**The distance to the site's neighbours and change in volume per atom of point defects in crystals that contain aluminium**

The following table gives calculated distance to the site's neighbours and change in volume per atom for 10 point defects in crystals that contain aluminium. The calculations used PET-OMat-S as implemented in UPET.

```
crystal    crystal structure                                                              defect  mean distance to neighbours (Å)  change in volume (%)
Ti4Nb3Al9             P4/mmm                                          Hf-doped, cell of 32 atoms                             2.90                   1.1
ZnAl2                  P-3m1  Ga-doped, −3% biaxial strain in the (0001) plane, cell of 27 atoms                             2.83                   0.4
Al5Co2                  C2/m                                                              25% Fe                             2.66                   0.0
YSc3Al3N7                R3m                                                            4.76% Si                             2.53                   4.2
TaAlCo2              Heusler                                           V-doped, cell of 32 atoms                             2.53                  -1.0
AlGaIn2O6                 R3                                          Pb-doped, cell of 40 atoms                             2.31                   6.3
AlIn2P3                I-4m2                                          Ru-doped, cell of 30 atoms                             2.30                  -2.1
YAlO3                   Pnma                                          Pb-doped, cell of 40 atoms                             2.19                   5.5
ScAl2InO6                 R3                                          Zn-doped, cell of 40 atoms                             2.12                   2.7
AlN              zinc blende                                           O-doped, cell of 54 atoms                             1.97                  -0.3
```

The table shows no clear relation between the change in volume per atom and the distance to the site's neighbours.